# Point defects in crystals that contain cadmium: maximum gap near the Fermi level and substitution energy

The maximum gap near the Fermi level and substitution energy of 9 point defects in crystals that contain cadmium fill the table below. None of these numbers is measured. VASP 6.6.1 computes them all with PBEsol.

| crystal | crystal structure | defect | max. gap near the Fermi level (eV) | substitution energy (eV) |
|---|---|---|---|---|
| K2CdSe2O6 | R-3m | Bi-doped, cell of 44 atoms | 3.35 | 2.25 |
| ZnCdHg2Te4 | I-4 | Bi-doped, cell of 32 atoms | 0.30 | 1.70 |
| ZnCd3Se2S2 | P3m1 | Ag-doped, cell of 32 atoms | 0.67 | 1.69 |
| SrCdF4 | R-3m | Sc-doped, cell of 24 atoms | 3.76 | 0.67 |
| Mg2Cd3Te5 | R3m | Hg-doped, cell of 30 atoms | 0.93 | 0.51 |
| CdTe | zinc blende | Hg-doped, cell of 32 atoms | 0.54 | 0.49 |
| AlInCdO4 | R3m | Sn-doped, +1.5% biaxial strain in the (0001) plane, cell of 28 atoms | 0.72 | 0.30 |
| Mg3CdO4 | Amm2 | In-doped, cell of 32 atoms | 1.68 | -0.28 |
| MgZn2CdO4 | Amm2 | Ga-doped, cell of 32 atoms | 0.88 | -1.84 |

Between Bi-doped ZnCdHg2Te4, at 0.30 eV, and Sc-doped SrCdF4, at 3.76 eV, lie the maximum gaps near the Fermi level of all the other crystals. Knowing the substitution energy of a crystal here tells us little about its maximum gap near the Fermi level.

All defects here carry no charge, and their energies assume that atoms are exchanged with the pure elements.